**Crystals of space group P2/c: Poisson's ratio and Young's modulus**

We calculated the Poisson's ratio and Young's modulus of 14 crystals of space group P2/c with MACE-MPA-0, using MACE 0.3.16. The results are collected in the table.

```
crystal    Poisson's ratio  Young's modulus (GPa)
ZnOsO4              0.3358                    116
TiAl4Mo             0.3215                    160
LiAuTe4             0.3378                     23
TaInO4              0.3248                    172
Hf2SiGeO8           0.3109                    236
LuNbO4              0.3180                    162
Co8PdRu             0.2823                    249
ScTaO4              0.3190                    182
ZrGeO4              0.4073                     88
NbMoAs4             0.2712                    198
CaMgZnN2            0.2413                    172
ReMoB2              0.3345                    401
YSc4GaN6            0.2397                    273
LaNbO4              0.3263                    132
```

At the top of the range for Poisson's ratio was ZrGeO4 with 0.4073. At the bottom was YSc4GaN6 with 0.2397. There was a general trend in the table for the Young's modulus to be lower when the Poisson's ratio was higher.

The trend did not hold for ReMoB2 and CaMgZnN2: ReMoB2 had the higher Poisson's ratio (0.3345, against 0.2413 for CaMgZnN2), but its Young's modulus, 401 GPa, was higher than that of CaMgZnN2, 172 GPa. We split the table into the 7 crystals that contain oxygen and the rest. Their mean Poisson's ratios were 0.3346 and 0.2898.